For 12 crystals of two elements, the maximum atomic spin moment and density were calculated with PW91 using GPAW, and the results are collected in the following table. With PW91, volumes are usually a little too large compared with measurement, and densities correspondingly a little too low.

<table>
<tr><th>crystal</th><th>structure</th><th>max. spin moment of an atom (μB)</th><th>density (g/cm³)</th></tr>
<tr><td>FeO</td><td>rock salt</td><td>3.5</td><td>5.941</td></tr>
<tr><td>CoF2</td><td>rutile</td><td>2.6</td><td>4.488</td></tr>
<tr><td>VF2</td><td>rutile</td><td>2.6</td><td>3.866</td></tr>
<tr><td>FeNi</td><td>WC type</td><td>2.5</td><td>8.395</td></tr>
<tr><td>VGe3</td><td>Pm-3n</td><td>1.5</td><td>6.703</td></tr>
<tr><td>VSi3</td><td>Pm-3n</td><td>1.1</td><td>4.104</td></tr>
<tr><td>CeTe</td><td>rock salt</td><td>0.9</td><td>6.915</td></tr>
<tr><td>Co7Si4</td><td>P-6m2</td><td>0.9</td><td>6.922</td></tr>
<tr><td>HfCo</td><td>CsCl type</td><td>0.9</td><td>12.450</td></tr>
<tr><td>TiCo</td><td>CsCl type</td><td>0.9</td><td>6.697</td></tr>
<tr><td>CoGe</td><td>CsCl type</td><td>0.8</td><td>8.673</td></tr>
<tr><td>TiAu</td><td>CsCl type</td><td>0.6</td><td>11.568</td></tr>
</table>

The maximum atomic spin moment ranges from 0.6 μB for TiAu to 3.5 μB for FeO. Sorting the crystals by density reveals a general tendency for the maximum atomic spin moment to be smaller where the density is higher. The trend does not hold for every pair. For FeNi the density is 8.395 g/cm³, higher than the 6.697 g/cm³ of TiCo, but the maximum atomic spin moment of FeNi is 2.5 μB, which is larger than the 0.9 μB found for TiCo. A further exception is found in FeO and VSi3. With 5.941 g/cm³, FeO has a higher density than VSi3, which has 4.104 g/cm³, but the maximum atomic spin moment of FeO, 3.5 μB, is larger than the 1.1 μB of VSi3.